Calculated distance to the site's neighbours and substitution energy for gallium-doped crystals

In this section we look at 15 gallium-doped crystals, whose distance to the site's neighbours and substitution energy were calculated with rev-vdW-DF2 in VASP 6.6.1 and are given in the table below.

| crystal | crystal structure | defect | mean distance to neighbours (Å) | substitution energy (eV) |
|---|---|---|---|---|
| GeBiSbTe4 | R3m | Ga-doped, cell of 28 atoms | 2.8543 | -0.1 |
| MgIn2Se4 | R-3m | Ga-doped, cell of 28 atoms | 2.7102 | 2.2 |
| Ge2SeS | Pmn2_1 | Ga-doped, cell of 32 atoms | 2.4800 | 0.2 |
| GeBi2Te4 | R-3m | Ga-doped, cell of 28 atoms | 3.0182 | -0.1 |
| TaSnSeS3 | Pm | Ga-doped, cell of 24 atoms | 2.5814 | -0.2 |
| PtSnS4 | P3m1 | Ga-doped, cell of 24 atoms | 2.4920 | 0.2 |
| GeSb2S4 | R3m | Ga-doped, cell of 28 atoms | 2.2595 | -0.2 |
| ZnPbS2 | P6_3mc | Ga-doped, cell of 32 atoms | 2.2822 | 0.2 |
| Mg2CdSnO4 | Pm | Ga-doped, cell of 32 atoms | 1.9764 | 2.6 |
| ScGe2SbTe5 | P3m1 | Ga-doped, cell of 36 atoms | 3.0228 | -0.1 |
| GeSiC2 | P-6m2 | Ga-doped, cell of 36 atoms | 1.8610 | 1.0 |
| CdCl2 | R-3m | Ga-doped, cell of 36 atoms | 2.6355 | 1.2 |
| SnPbTe2 | Amm2 | Ga-doped, cell of 24 atoms | 3.0739 | 0.6 |
| HfPt2SnSe8 | P2/m | Ga-doped, cell of 24 atoms | 2.6506 | -0.2 |
| ZrSe2 | CdI2 type | Ga-doped, cell of 27 atoms | 2.6536 | 3.9 |

Although the distance to the site's neighbours of Ga-doped HfPt2SnSe8, 2.6506 Å, is close to that of Ga-doped ZrSe2, 2.6536 Å, the substitution energy of the two is clearly different: -0.2 eV against 3.9 eV. The substitution energy does not appear to follow the distance to the site's neighbours in any clear way across this table. For the 3 crystals that contain antimony, the mean substitution energy is -0.1 eV, and for all the others it is 1.0 eV. We treat the defects as neutral, with energies that refer to exchanging atoms with the pure elements.